## Films with (10-10) faces: density of states near the Fermi level and work function

Listed are 9 films with (10-10) faces together with their density of states near the Fermi level and work function. The values were calculated in VASP with PBE. The crystal structures had been relaxed with PBEsol before these calculations were performed.

<table>
<tr><th>crystal</th><th>crystal structure</th><th>film</th><th>DOS within 0.2 eV of the Fermi level (states/eV per atom)</th><th>work function (eV)</th></tr>
<tr><td>Sc(10-10)</td><td>hcp</td><td>11.4 Å</td><td>1.88</td><td>3.56</td></tr>
<tr><td>Ru(10-10)</td><td>hcp</td><td>4.7 Å</td><td>1.36</td><td>4.90</td></tr>
<tr><td>CdNiSn2(10-10)</td><td>P-3m1</td><td>3.7 Å</td><td>0.75</td><td>4.27</td></tr>
<tr><td>Al2Ru(10-10)</td><td>CdI2 type</td><td>4.9 Å</td><td>0.63</td><td>4.39</td></tr>
<tr><td>Li5Mg(10-10)</td><td>P-62m</td><td>9.1 Å</td><td>0.55</td><td>3.00</td></tr>
<tr><td>CrPdSb2(10-10)</td><td>–</td><td>7 Å, Sb at the surface</td><td>0.54</td><td>4.65</td></tr>
<tr><td>In3Ni2(10-10)</td><td>P-3m1</td><td>11.3 Å</td><td>0.49</td><td>4.38</td></tr>
<tr><td>NbC(10-10)</td><td>NiAs type</td><td>5.4 Å</td><td>0.44</td><td>3.74</td></tr>
<tr><td>Al3Pt2(10-10)</td><td>P-3m1</td><td>14.6 Å</td><td>0.23</td><td>4.61</td></tr>
</table>

No consistent relation between the density of states near the Fermi level and the work function can be seen in these data. A similar density of states near the Fermi level does not imply a similar work function: Li5Mg(10-10) and CrPdSb2(10-10), at 0.55 states/eV per atom and 0.54 states/eV per atom, have work function values of 3.00 eV and 4.65 eV.